Computed mean nearest-neighbour distance and band gap across crystals of space group C2/c that contain oxygen

Using VASP with LDA, we obtained the mean nearest-neighbour distance and band gap of 10 crystals of space group C2/c that contain oxygen, listed below. The calculations say nothing about whether each of these crystals can be made, and a few are so far only on paper.

```
crystal,mean nearest-neighbour distance (Å),band gap (eV)
SbPO5,1.6441,3.01
MgSiO3,1.6926,4.70
CaMgSi2O6,1.7248,5.25
CaZnSi2O6,1.7261,4.24
CaCdSi2O6,1.7384,3.60
Rb2Cr2O7,1.8367,2.66
Li2CuO2,1.8722,0.00
Li2TaNbO6,1.9690,3.64
Hf3SnO8,2.0176,3.85
ZrHfO4,2.0511,4.14
```

At the two ends of the mean nearest-neighbour distance range sit ZrHfO4, with 2.0511 Å, and SbPO5, with 1.6441 Å. We find no clear connection between the mean nearest-neighbour distance and the band gap in this set.